Table of effective hole mass and band gap: crystals that contain bromine

For 14 crystals that contain bromine, the effective hole mass and band gap given here were computed at the WC level using FLEUR. Structural relaxation was carried out beforehand with PBEsol, and the resulting structures were used without further change.

| crystal | structure | hole mass (mₑ) | band gap (eV) |
|---|---|---|---|
| RbCdBr3 | cubic perovskite | 0.5 | 0.691 |
| Ca2AsBr | R-3m | 0.5 | 1.313 |
| TlPbBr3 | cubic perovskite | 0.1 | 1.379 |
| Ca2PBr | R-3m | 0.7 | 1.427 |
| CsNaPb2Br6 | P4/mmm | 0.1 | 1.468 |
| TlBr | CsCl type | 0.3 | 1.567 |
| YTlBr4 | Cmmm | 0.6 | 2.766 |
| K4I2BrCl | I4/mmm | 0.7 | 3.585 |
| K4IBr2Cl | I4/mmm | 0.8 | 3.854 |
| KBr | CsCl type | 1.0 | 3.979 |
| NaBr | rock salt | 1.0 | 4.082 |
| RbCaBr3 | cubic perovskite | 1.3 | 4.098 |
| K4BrCl3 | R-3m | 2.1 | 4.623 |
| LiBr | wurtzite | 1.1 | 4.841 |

Among the crystals listed, LiBr has the largest band gap, at 4.841 eV, while RbCdBr3 has the smallest, at 0.691 eV. Taken as a whole, the entries with a larger effective hole mass also show a larger band gap in most cases. One departure concerns RbCdBr3 and CsNaPb2Br6. The effective hole mass is 0.5 mₑ for RbCdBr3 and 0.1 mₑ for CsNaPb2Br6, while the band gap is 0.691 eV and 1.468 eV respectively, so the band gap of RbCdBr3 is smaller despite the larger effective hole mass. A further exception is Ca2PBr compared with TlBr: the effective hole mass of Ca2PBr is larger (0.7 mₑ against 0.3 mₑ), yet its band gap is smaller (1.427 eV against 1.567 eV). A mean band gap of 4.010 eV is found for the 4 crystals that contain potassium, against 2.363 eV for all other entries.

Band gaps calculated with WC are usually smaller than measured ones.